**Computed gap between filled and empty levels, distance to the site's neighbours and change in volume per atom of cadmium-doped crystals**

For 9 cadmium-doped crystals, the gap between filled and empty levels, distance to the site's neighbours and change in volume per atom were computed at the r2SCAN+D4 level with the unnamed plane-wave code. The values are given in the table.

| crystal | crystal structure | defect | gap between filled and empty levels (eV) | mean distance to neighbours (Å) | change in volume (%) |
|---|---|---|---|---|---|
| GaCuTe2 | I-42d | Cd-doped, cell of 40 atoms | 0.00 | 2.7778 | 0.8 |
| InAs | Imm2 | Cd-doped, +2.25% biaxial strain in the (110) plane, cell of 32 atoms | 0.00 | 2.6737 | -0.6 |
| Ga3InSb4 | Cm | Cd-doped, cell of 32 atoms | 0.00 | 2.7473 | -0.5 |
| AlN | wurtzite | Cd-doped, cell of 72 atoms | 0.00 | 2.1539 | 1.3 |
| BaCu2O2 | I4_1/amd | Cd-doped, cell of 30 atoms | 0.10 | 2.2592 | 2.0 |
| Li2O | antifluorite | Cd-doped, cell of 48 atoms | 0.60 | 2.2845 | 5.9 |
| ZnInAsSe | R3m | Cd-doped, cell of 28 atoms | 0.64 | 2.6735 | 1.4 |
| ZnAg2SiS4 | Pc | Cd-doped, cell of 32 atoms | 2.18 | 2.5097 | 1.7 |
| ZnCN2 | I-42d | Cd-doped, cell of 48 atoms | 3.69 | 2.2042 | 2.0 |

For the 3 crystals that contain zinc, the mean gap between filled and empty levels came to 2.17 eV. For the remaining crystals it came to 0.12 eV. Across the table, the gap between filled and empty levels and the change in volume per atom mostly increased together. The tendency did not hold for Cd-doped ZnInAsSe compared with Cd-doped BaCu2O2: with a larger gap between filled and empty levels (0.64 eV against 0.10 eV), Cd-doped ZnInAsSe had a smaller change in volume per atom, 1.4 % against 2.0 %.